## Summary of Debye temperature, mean nearest-neighbour distance, shear modulus and Poisson's ratio in crystals that contain titanium

This table covers 6 crystals that contain titanium. Their Debye temperature, mean nearest-neighbour distance, shear modulus and Poisson's ratio were calculated in SIESTA at the LDA level.

```json
[
  {"crystal": "Ti3Pb2S2", "structure": "R-3m", "elastic Debye temperature (K)": 276.81, "mean nearest-neighbour distance (Å)": 2.5194, "shear modulus (GPa)": 38, "Poisson's ratio": 0.2878},
  {"crystal": "TiS2", "structure": "Pa-3", "elastic Debye temperature (K)": 406.39, "mean nearest-neighbour distance (Å)": 2.4215, "shear modulus (GPa)": 35, "Poisson's ratio": 0.3664},
  {"crystal": "TiNiGe", "structure": "half-Heusler", "elastic Debye temperature (K)": 495.85, "mean nearest-neighbour distance (Å)": 2.4045, "shear modulus (GPa)": 92, "Poisson's ratio": 0.2684},
  {"crystal": "BaTiO3", "structure": "cubic perovskite", "elastic Debye temperature (K)": 647.24, "mean nearest-neighbour distance (Å)": 2.1359, "shear modulus (GPa)": 129, "Poisson's ratio": 0.2304},
  {"crystal": "TiC", "structure": "rock salt", "elastic Debye temperature (K)": 964.10, "mean nearest-neighbour distance (Å)": 2.1348, "shear modulus (GPa)": 200, "Poisson's ratio": 0.2152},
  {"crystal": "HfTiB2", "structure": "P2_1/m", "elastic Debye temperature (K)": 659.39, "mean nearest-neighbour distance (Å)": 2.1138, "shear modulus (GPa)": 185, "Poisson's ratio": 0.1739}
]
```

Crystals with a larger mean nearest-neighbour distance tend to have a higher Poisson's ratio as well. Despite a mean nearest-neighbour distance of 2.5194 Å, larger than the 2.4215 Å of TiS2, Ti3Pb2S2 has a Poisson's ratio of 0.2878, which is lower than the 0.3664 of TiS2. The largest mean nearest-neighbour distance in the table belongs to Ti3Pb2S2 (2.5194 Å), the smallest to HfTiB2 (2.1138 Å).